# Table of surface energy and ionisation energy for films that contain arsenic

We calculated the surface energy and ionisation energy of 18 films that contain arsenic. The method was r2SCAN, and the program was the unnamed code.

```
crystal           crystal structure    film  surface energy (J/m²)  ionisation energy (eV)
CsCd4As3(11-20)                R-3m  11.2 Å                   0.39                    4.02
ZnInAsSe(11-20)                 R3m   8.3 Å                   0.45                    5.54
In2CuAsSe2(100)               I-4m2   8.4 Å                   0.48                    4.76
GaInAs2(11-20)                 P3m1   6.2 Å                   0.55                    5.48
InAs(110)               zinc blende   8.7 Å                   0.56                    5.15
Ga2SbAs(11-20)                  R3m  10.4 Å                   0.56                    4.89
AlInSbAs(11-20)                P3m1   6.5 Å                   0.57                    5.33
AlGaInAs3(10-10)             P6_3mc   7.1 Å                   0.57                    5.13
Ga4SbAsP2(11-20)                R3m   8.1 Å                   0.63                    5.19
LaAs(001)                 rock salt  12.2 Å                   0.63                    3.82
In4AsP3(11-20)                 P3m1   6.3 Å                   0.65                    5.63
AlGaIn4As6(010)                  Cm   6.3 Å                   0.66                    5.08
BaCd2As2(10-11)               P-3m1   6.9 Å                   0.72                    4.34
SrMg2As2(11-20)               P-3m1   8.8 Å                   0.86                    4.42
Ga5AsP3N(100)                  Imm2   5.6 Å                   0.92                    5.03
FeAsSe(010)                  P2_1/c  11.6 Å                   1.14                    4.76
SrRu2As2(100)                I4/mmm   4.2 Å                   1.39                    4.52
BAs(110)                zinc blende  11.9 Å                   1.60                    5.31
```

The ionisation energy is highest for In4AsP3(11-20) (5.63 eV) and lowest for LaAs(001) (3.82 eV). For these crystals, the ionisation energy and the surface energy do not seem to be related. AlInSbAs(11-20) and BAs(110) are close in ionisation energy, with 5.33 eV and 5.31 eV. In surface energy they are far apart, at 0.57 J/m² and 1.60 J/m².